Calculated elastic constant C44, longitudinal speed of sound and elastic constant C12 for crystals of two elements

Each row of the table is one of 9 crystals of two elements. The columns hold elastic constant C44, longitudinal speed of sound and elastic constant C12, and these were computed in UPET with PET-OMat-S.

```
crystal   structure  C44 (GPa)  longitudinal speed of sound (km/s)  C12 (GPa)
Al3Co          R-3m         51                                6.52         76
Ni3Pd      P6_3/mmc         44                                5.23        151
FePd3    Cu3Au type         94                                4.68        120
Lu2O3         P-3m1         85                                4.58        156
AlAg      NiAs type         30                                4.30         77
Hf3As4        I-43d         45                                4.27         81
Na3Sb      P6_3/mmc          7                                3.51         14
GdZn      CsCl type         39                                3.42         38
YAu       CsCl type         30                                3.39         67
```

The elastic constant C44 and the elastic constant C12 tend to move together. A crystal with a higher elastic constant C44 usually has a higher elastic constant C12 as well. Al3Co and Ni3Pd go against this tendency. Al3Co has the higher elastic constant C44 of the two (51 GPa and 44 GPa), but its elastic constant C12 of 76 GPa is lower than that of Ni3Pd, which is 151 GPa. For the elastic constant C44, the two ends of the range are FePd3 and Na3Sb. FePd3 sits at the top with 94 GPa, and Na3Sb sits at the bottom with 7 GPa.